### Table of minimum optical phonon frequency, mean nearest-neighbour distance and maximum zone-centre phonon frequency without LO shift for crystals of space group P2_1/m that contain germanium

For 13 crystals of space group P2_1/m that contain germanium, the table gives the minimum optical phonon frequency, mean nearest-neighbour distance and maximum zone-centre phonon frequency without LO shift as calculated with PBEsol in the unnamed plane-wave code.

| crystal | min. optical phonon at Γ (cm⁻¹) | mean nearest-neighbour distance (Å) | max. phonon at Γ, no LO shift (cm⁻¹) |
|---|---|---|---|
| Si2GeN4 | 134.8 | 1.75 | 1010 |
| CoNiSiGe | 123.9 | 2.28 | 411 |
| NiPdSiGe | 106.3 | 2.36 | 363 |
| NiPtSiGe | 89.4 | 2.36 | 372 |
| Ti2SiGe | 89.1 | 2.50 | 455 |
| SiGeSnN4 | 86.5 | 1.81 | 960 |
| SiGe | 78.1 | 2.37 | 484 |
| PdPtSiGe | 72.2 | 2.45 | 367 |
| Si3Ge | 64.6 | 2.36 | 495 |
| GeSn2N4 | 60.9 | 1.92 | 834 |
| Hf2GeN4 | 60.3 | 1.94 | 880 |
| SiGeSn2 | 42.5 | 2.50 | 365 |
| GeSn2P4 | -136.8 | 2.42 | 390 |

A larger mean nearest-neighbour distance mostly goes with a lower maximum zone-centre phonon frequency without LO shift. Against this tendency, Ti2SiGe has a larger mean nearest-neighbour distance than NiPdSiGe (2.50 Å and 2.36 Å) and still a higher maximum zone-centre phonon frequency without LO shift (455 cm⁻¹ and 363 cm⁻¹).

A negative entry corresponds to an imaginary phonon frequency, and hence to a structure that is not stable in this form.